**Calculated mean nearest-neighbour distance and density of crystals of two elements**

For 8 crystals of two elements, the mean nearest-neighbour distance and density were calculated with PET-OMAD-S using UPET. The results are collected in the following table. The column for mean atomic mass is computed from the formula of each crystal and is independent of the method used.

<table>
<tr><th>crystal</th><th>structure</th><th>mean atomic mass (u)</th><th>mean nearest-neighbour distance (Å)</th><th>density (g/cm³)</th></tr>
<tr><td>YIr2</td><td>cubic Laves</td><td>158</td><td>2.8008</td><td>14.960</td></tr>
<tr><td>Ta3Nb</td><td>Cmmm</td><td>159</td><td>2.8383</td><td>14.958</td></tr>
<tr><td>Ag2Se</td><td>Pn-3m</td><td>98</td><td>2.4234</td><td>5.584</td></tr>
<tr><td>LaH2</td><td>fluorite</td><td>47</td><td>2.4216</td><td>5.351</td></tr>
<tr><td>Sc2Se3</td><td>Pnma</td><td>65</td><td>2.7279</td><td>5.323</td></tr>
<tr><td>SiGe3</td><td>P6_3mc</td><td>61</td><td>2.4103</td><td>4.651</td></tr>
<tr><td>SiO2</td><td>fluorite</td><td>20</td><td>1.9685</td><td>4.248</td></tr>
<tr><td>Sc2O3</td><td>R-3c</td><td>28</td><td>2.0560</td><td>3.979</td></tr>
</table>

Crystals with a higher mean atomic mass tend to have a larger mean nearest-neighbour distance as well, although the relation is not strict. Not every pair follows the trend, however. Ag2Se has a higher mean atomic mass than Sc2Se3, with 98 u compared with 65 u, but its mean nearest-neighbour distance of 2.4234 Å is smaller than the 2.7279 Å of Sc2Se3. The mean nearest-neighbour distance ranges from 1.9685 Å for SiO2 to 2.8383 Å for Ta3Nb.